# Young's modulus and Poisson's ratio of crystals that contain zirconium from calculation

We calculated the Young's modulus and Poisson's ratio of 11 crystals that contain zirconium with PBEsol as implemented in VASP 6.6.1, and the table that follows reports the values obtained.

<table>
<tr><th>crystal</th><th>Young's modulus (GPa)</th><th>Poisson's ratio</th></tr>
<tr><td>Zr2TaC3 (I4/mmm)</td><td>480.8</td><td>0.2019</td></tr>
<tr><td>ZrTi3C4 (Pm-3m)</td><td>435.7</td><td>0.2117</td></tr>
<tr><td>Zr2BC (P-3m1)</td><td>285.1</td><td>0.2618</td></tr>
<tr><td>ZrAlC2 (P4/mmm)</td><td>273.4</td><td>0.2702</td></tr>
<tr><td>ZrO2 (Pca2_1)</td><td>269.0</td><td>0.2860</td></tr>
<tr><td>ZrFe2Si2 (I4/mmm)</td><td>243.8</td><td>0.2951</td></tr>
<tr><td>ZrCoGe2 (P4/nmm)</td><td>213.3</td><td>0.2464</td></tr>
<tr><td>Mg4ZrSnO8 (F-43m)</td><td>166.9</td><td>0.3163</td></tr>
<tr><td>Zr2NiPt (Amm2)</td><td>130.8</td><td>0.3693</td></tr>
<tr><td>Zr2Ti2CuAg (P4mm)</td><td>117.0</td><td>0.3365</td></tr>
<tr><td>MgZr2As3Cl (P4/mmm)</td><td>113.6</td><td>0.2802</td></tr>
</table>

The calculated Poisson's ratio reaches its largest value for Zr2NiPt, namely 0.3693, and its smallest for Zr2TaC3, namely 0.2019. The Young's modulus and the Poisson's ratio broadly move in opposite directions, so that crystals whose Young's modulus is higher usually have a lower Poisson's ratio. Not all crystals follow the trend, as Mg4ZrSnO8 and MgZr2As3Cl show. The Young's modulus is higher for Mg4ZrSnO8 (166.9 GPa versus 113.6 GPa), but the Poisson's ratio of Mg4ZrSnO8, 0.3163, is higher than that of MgZr2As3Cl, 0.2802. In the results for ZrAlC2 and ZrCoGe2, the expected ordering is broken once more, as the Poisson's ratio of ZrAlC2, 0.2702, is higher than the 0.2464 of ZrCoGe2, even though ZrAlC2 has the higher Young's modulus, with 273.4 GPa compared with 213.3 GPa. Averaged over the 4 crystals that contain carbon, the Poisson's ratio comes to 0.2364, compared with 0.3043 for the others.